The table below lists the outward shift of the neighbours, maximum shift of a host atom and defect formation energy of 7 oxygen vacancies. I calculated all values with SevenNet-0 in SevenNet 0.13.0.

```
crystal	crystal structure	defect	mean outward shift of neighbours (Å)	max. shift of a host atom (Å)	defect formation energy (eV)
Al2O3	Pbcn	O vacancy (site 2 of 2), cell of 39 atoms	-0.1	0.255	7.609
NaTiSi2O6	C2/c	O vacancy (site 2 of 3), cell of 39 atoms	-0.3	0.258	5.681
Na5ReO6	C2/m	O vacancy (site 2 of 2), cell of 35 atoms	0.3	0.262	3.966
Hf3TiO8	I-42m	O vacancy (4-fold site), cell of 23 atoms	0.0	0.308	5.967
BaTiO3	Amm2	O vacancy (next to 1 Ti), cell of 29 atoms	0.4	0.364	4.893
MgIr2O4	spinel	O vacancy, cell of 27 atoms	-0.5	0.631	0.540
ZnGaTlO4	R3m	O vacancy (next to 1 Zn), cell of 27 atoms	0.2	0.648	2.421
```

I see a general tendency for the defect formation energy to be lower when the maximum shift of a host atom is larger. It is a tendency, not a law. The tendency does not hold for the O vacancy in Hf3TiO8 compared with the O vacancy in NaTiSi2O6. Although the maximum shift of a host atom of the O vacancy in Hf3TiO8 is larger (0.308 Å against 0.258 Å), its defect formation energy, 5.967 eV, is higher than the 5.681 eV of the O vacancy in NaTiSi2O6. The defect formation energies range from 0.540 eV for the O vacancy in MgIr2O4 up to 7.609 eV for the O vacancy in Al2O3. Each defect is neutral, and its energy is given for atoms exchanged with the pure elements.